Table of band gaps for crystals that contain sodium

Here we look at 7 crystals that contain sodium. Their band gaps were calculated in ABINIT 10.8.3 with AM05, and the table below shows the results. Before these calculations, all structures were relaxed with a different method, PBE. Only the mean atomic mass stands apart here, as it is obtained from the formula and not from the calculations.

| crystal | structure | mean atomic mass (u) | band gap (eV) |
|---|---|---|---|
| Na3LiBr4 | P-43m | 49.4 | 4.4 |
| Na3ScI6 | Fm-3m | 87.5 | 2.2 |
| Na2Te | antifluorite | 57.9 | 2.1 |
| Na2NiO2 | I4/mmm | 27.3 | 0.7 |
| NaBi | P4/mmm | 116.0 | 0.0 |
| NaSb | P4/mmm | 72.4 | 0.0 |
| NaAs | P4/mmm | 49.0 | 0.0 |

For this set of crystals, the band gap neither rises nor falls in any recognisable way with the mean atomic mass. With mean atomic masses of 49.4 u and 49.0 u, Na3LiBr4 and NaAs are practically alike in this respect, but their band gaps of 4.4 eV and 0.0 eV are clearly apart.